Density, band gap and mean nearest-neighbour distance across crystals that contain indium

The table lists the density, band gap and mean nearest-neighbour distance of 8 crystals that contain indium, which we calculate with rSCAN in GPAW.

\begin{tabular}{lrrr}
\hline
crystal & density (g/cm³) & band gap (eV) & mean nearest-neighbour distance (Å) \\
\hline
InN (zinc blende) & 6.892 & 0.000 & 2.16 \\
InTlTe2 (I4/mcm) & 7.007 & 0.877 & 3.03 \\
In2CS (P3m1) & 5.467 & 0.000 & 2.27 \\
In2SbAs (P3m1) & 5.595 & 0.000 & 2.69 \\
InC (rock salt) & 7.724 & 0.000 & 2.39 \\
In2AsP (P3m1) & 5.173 & 0.517 & 2.58 \\
AlIn2As3 (I-4m2) & 5.046 & 0.757 & 2.56 \\
NaInSe2 (R-3m) & 5.112 & 1.475 & 2.83 \\
\hline
\end{tabular}

The data show a broad trend in which the mean nearest-neighbour distance is larger where the band gap is larger. AlIn2As3 departs from this trend: its band gap is larger than that of In2SbAs (0.757 eV against 0.000 eV), yet its mean nearest-neighbour distance is smaller (2.56 Å against 2.69 Å).